Using PET-OMat-S+D3(BJ) in UPET, we calculated the density and mean nearest-neighbour distance of 9 crystals that contain platinum, and the results are collected in the table below. The mean atomic mass needs no calculation of this kind, as it follows from the formula alone.

```
crystal	density (g/cm³)	mean atomic mass (u)	mean nearest-neighbour distance (Å)
TiPtSn (half-Heusler)	10.3	121	2.669
PtO2 (P6_3mc)	10.5	76	2.044
ZrPtS4 (P2/m)	5.8	69	2.449
CsPt2Se3 (R-3m)	7.6	127	2.648
Rb4PdPtC4 (C2/m)	4.4	69	2.158
PtSO (R3m)	8.1	81	2.207
PtF4 (Fdd2)	6.9	54	1.935
CsPt2Te3 (R-3m)	7.8	151	2.779
CsPt2S3 (R-3m)	6.8	103	2.546
```

Where the mean nearest-neighbour distance is larger, the mean atomic mass is usually higher as well. One pair that breaks the pattern is ZrPtS4 and PtO2. Although ZrPtS4 has a larger mean nearest-neighbour distance (2.449 Å, compared with 2.044 Å for PtO2), its mean atomic mass is lower (69 u, compared with 76 u). No crystal in the table has a mean nearest-neighbour distance above that of CsPt2Te3, which comes to 2.779 Å, and none falls below that of PtF4, at 1.935 Å.